### Calculated surface energy and mean nearest-neighbour distance of films with (110) faces

In the table I have put together the surface energy and mean nearest-neighbour distance of 17 films with (110) faces. I calculated every value myself in UPET 0.3.1 at the PET-OMat-S level.

```
crystal	crystal structure	film	surface energy (J/m²)	mean nearest-neighbour distance (Å)
AlN(110)	zinc blende	6.2 Å	2.26	1.833
HfC(110)	zinc blende	8.8 Å	1.87	2.123
HfTiN2(110)	P4/mmm	6.5 Å	1.09	2.154
NbN(110)	I4_1md	7.2 Å	2.57	2.158
Co2Ni(110)	I4/mmm	6.9 Å	2.53	2.412
MnFe(110)	CsCl type	3.9 Å	2.39	2.433
AlCo(110)	CsCl type	4.0 Å	2.12	2.474
RuSi(110)	CsCl type	4.1 Å	1.75	2.481
Co2CuPt(110)	Pmmm	6.3 Å	1.71	2.483
AlRu(110)	CsCl type	10.5 Å	2.11	2.586
ZrMoSi(110)	Fmmm	8.8 Å	2.07	2.610
CoPt(110)	P4/mmm	5.6 Å	2.21	2.624
GaInPt(110)	half-Heusler	11.1 Å	0.69	2.657
BaGe2(110)	I4_1/amd	6.7 Å	0.44	2.746
VAu4(110)	I4/m	9.1 Å	1.07	2.789
AgPb(110)	CsCl type	10.4 Å	0.30	3.064
PbTe(110)	rock salt	13.9 Å	0.21	3.103
```

Of all the crystals in the table, NbN(110) has the highest surface energy (2.57 J/m²) and PbTe(110) the lowest (0.21 J/m²). As far as I can see, the surface energy tends to be lower where the mean nearest-neighbour distance is larger, with some exceptions. For CoPt(110) and HfTiN2(110), the relation is reversed. The mean nearest-neighbour distance of CoPt(110) is larger (2.624 Å against 2.154 Å), but its surface energy is higher (2.21 J/m² against 1.09 J/m²).